**Calculated transverse speed of sound, Poisson's ratio and mean nearest-neighbour distance for crystals that contain lead**

Below you will find 8 crystals that contain lead. Their transverse speed of sound, Poisson's ratio and mean nearest-neighbour distance were calculated with vdW-DF-cx, and SIESTA was the program used.

| crystal | structure | transverse speed of sound (km/s) | Poisson's ratio | mean nearest-neighbour distance (Å) |
|---|---|---|---|---|
| PbTe | rock salt | 1.8 | 0.2449 | 3.2516 |
| PbSe | NiAs type | 1.7 | 0.2947 | 3.1022 |
| PbSe | rock salt | 1.9 | 0.2616 | 3.0870 |
| Pb2SeS | R-3m | 2.0 | 0.2642 | 3.0142 |
| Mg2Pb | antifluorite | 2.2 | 0.2436 | 2.9843 |
| PbS | rock salt | 2.1 | 0.2671 | 2.9813 |
| Sn2PbSe2S | P3m1 | 2.2 | 0.2663 | 2.9798 |
| Sr3PbO | Pm-3m | 2.6 | 0.1734 | 2.7773 |

Among these crystals, Sr3PbO has the highest transverse speed of sound (2.6 km/s). The lowest value, 1.7 km/s, is found for PbSe (NiAs type). Next, compare mean nearest-neighbour distance and transverse speed of sound. In this table, a larger mean nearest-neighbour distance usually goes along with a lower transverse speed of sound. Exceptions do occur, such as PbTe compared with PbSe (NiAs type). With 3.2516 Å against 3.1022 Å, PbTe has the larger mean nearest-neighbour distance, but its transverse speed of sound (1.8 km/s) is higher than that of PbSe (NiAs type) (1.7 km/s). Here is a series in which only one element moves down its group: PbS 2.1 km/s, PbSe (rock salt) 1.9 km/s, PbTe 1.8 km/s. The transverse speed of sound drops with each step.